Using PBE as implemented in VASP 6.6.1, we computed the defect formation energy, maximum shift of a host atom and maximum gap near the Fermi level of 13 copper interstitials. The table below summarizes these values.

<table>
<tr><th>crystal</th><th>crystal structure</th><th>defect</th><th>defect formation energy (eV)</th><th>max. shift of a host atom (Å)</th><th>max. gap near the Fermi level (eV)</th></tr>
<tr><td>Ag4SeS</td><td>Amm2</td><td>Cu interstitial, cell of 25 atoms</td><td>0.92</td><td>1.13</td><td>0.243</td></tr>
<tr><td>ZnO</td><td>wurtzite</td><td>Cu interstitial, cell of 37 atoms</td><td>3.29</td><td>1.10</td><td>0.702</td></tr>
<tr><td>NaTlO2</td><td>R-3m</td><td>Cu interstitial, cell of 29 atoms</td><td>1.96</td><td>0.73</td><td>0.282</td></tr>
<tr><td>MgZnO2</td><td>Cm</td><td>Cu interstitial, cell of 33 atoms</td><td>3.65</td><td>0.65</td><td>1.249</td></tr>
<tr><td>Si3Ge3N8</td><td>P-6</td><td>Cu interstitial, cell of 29 atoms</td><td>3.77</td><td>0.28</td><td>2.216</td></tr>
<tr><td>ZnSiN2</td><td>R3m</td><td>Cu interstitial, cell of 29 atoms</td><td>4.93</td><td>0.22</td><td>0.417</td></tr>
<tr><td>ScAlN2</td><td>P3m1</td><td>Cu interstitial, cell of 37 atoms</td><td>4.01</td><td>0.20</td><td>2.004</td></tr>
<tr><td>LaYNb2O8</td><td>C2</td><td>Cu interstitial, cell of 25 atoms</td><td>3.95</td><td>0.20</td><td>1.945</td></tr>
<tr><td>Zn3Se2S</td><td>P3m1</td><td>Cu interstitial, cell of 25 atoms</td><td>2.47</td><td>0.19</td><td>0.916</td></tr>
<tr><td>GaN</td><td>wurtzite</td><td>Cu interstitial, cell of 37 atoms</td><td>5.54</td><td>0.14</td><td>1.192</td></tr>
<tr><td>Al2SbP</td><td>P-4m2</td><td>Cu interstitial, cell of 33 atoms</td><td>1.50</td><td>0.12</td><td>0.411</td></tr>
<tr><td>SiC</td><td>P6_3mc</td><td>Cu interstitial, cell of 49 atoms</td><td>5.90</td><td>0.12</td><td>1.847</td></tr>
<tr><td>GaIn3P4</td><td>P-4m2</td><td>Cu interstitial, +1.6% biaxial strain in the (001) plane, cell of 33 atoms</td><td>1.41</td><td>0.08</td><td>0.336</td></tr>
</table>

There is a broad tendency for the defect formation energy to be higher in crystals whose maximum gap near the Fermi level is larger. Compare the Cu interstitial in MgZnO2 with the Cu interstitial in ZnSiN2. The maximum gap near the Fermi level is larger for the Cu interstitial in MgZnO2 (1.249 eV against 0.417 eV), but the defect formation energy of the Cu interstitial in MgZnO2 is lower (3.65 eV against 4.93 eV).

The Cu interstitial in Si3Ge3N8 and the Cu interstitial in GaN likewise do not follow the pattern: with a maximum gap near the Fermi level of 2.216 eV, the Cu interstitial in Si3Ge3N8 lies above the Cu interstitial in GaN at 1.192 eV, but the defect formation energy of the Cu interstitial in Si3Ge3N8, 3.77 eV, is lower than the 5.54 eV found for the Cu interstitial in GaN. Averaged over the 3 crystals that contain silicon, the defect formation energy is 4.87 eV, compared with 2.87 eV for the remaining ones. All defects considered are neutral, with energies given for atoms exchanged with the pure elements.